For 16 crystals that contain arsenic, the elastic constant C12, elastic constant C11 and volume per atom were calculated with PET-MAD-S 1.6 using UPET, and the results are collected in the table. The column for mean atomic mass was filled in from the formulas, not from the calculations.

<table>
<tr><th>crystal</th><th>structure</th><th>C12 (GPa)</th><th>C11 (GPa)</th><th>volume per atom (Å³)</th><th>mean atomic mass (u)</th></tr>
<tr><td>NaAsTe2</td><td>P4/mbm</td><td>15.2</td><td>20.13</td><td>29.418</td><td>88.3</td></tr>
<tr><td>Ga3AgAs2Te2</td><td>P-4m2</td><td>21.8</td><td>93.72</td><td>26.614</td><td>90.3</td></tr>
<tr><td>Sr2AsH</td><td>P4/mmm</td><td>27.4</td><td>80.54</td><td>26.262</td><td>62.8</td></tr>
<tr><td>AlIn2As2P</td><td>I-4m2</td><td>29.1</td><td>111.68</td><td>25.578</td><td>72.9</td></tr>
<tr><td>HfTl2As2S6</td><td>P-3</td><td>34.6</td><td>76.11</td><td>26.080</td><td>84.5</td></tr>
<tr><td>Al4Sb3As</td><td>R3m</td><td>34.8</td><td>97.98</td><td>27.847</td><td>68.5</td></tr>
<tr><td>In4Sb3As</td><td>P-43m</td><td>37.1</td><td>63.06</td><td>33.235</td><td>112.4</td></tr>
<tr><td>Al3Ga2SbAs4</td><td>R3m</td><td>38.5</td><td>120.19</td><td>24.020</td><td>64.2</td></tr>
<tr><td>Ga4InAs3P2</td><td>R3m</td><td>39.4</td><td>123.79</td><td>22.873</td><td>68.0</td></tr>
<tr><td>Ga4SbAs2P</td><td>P3m1</td><td>40.8</td><td>117.53</td><td>23.605</td><td>72.7</td></tr>
<tr><td>Al4Sb3As</td><td>P-43m</td><td>41.0</td><td>80.69</td><td>27.809</td><td>68.5</td></tr>
<tr><td>Ga4InAsP4</td><td>R3m</td><td>42.8</td><td>135.08</td><td>21.825</td><td>59.3</td></tr>
<tr><td>Al3Ga2AsP4</td><td>R3m</td><td>46.0</td><td>146.58</td><td>20.887</td><td>41.9</td></tr>
<tr><td>CdSiAs2</td><td>R3m</td><td>46.3</td><td>84.96</td><td>24.962</td><td>72.6</td></tr>
<tr><td>AlAs</td><td>wurtzite</td><td>46.6</td><td>128.80</td><td>22.946</td><td>51.0</td></tr>
<tr><td>CdPtAs2</td><td>R3m</td><td>99.2</td><td>83.80</td><td>24.394</td><td>114.3</td></tr>
</table>

The highest elastic constant C11 in the table was found for Al3Ga2AsP4 (146.58 GPa), the lowest elastic constant C11 for NaAsTe2 (20.13 GPa). Crystals with a higher elastic constant C11 mostly had a smaller volume per atom. The tendency did not hold for Al4Sb3As (R3m) and HfTl2As2S6. Although the elastic constant C11 of Al4Sb3As (R3m) was higher (97.98 GPa, compared with 76.11 GPa), its volume per atom came out larger (27.847 Å³, compared with 26.080 Å³). The 5 crystals that contain phosphorus had a mean elastic constant C11 of 126.93 GPa, against 84.54 GPa for the remaining crystals.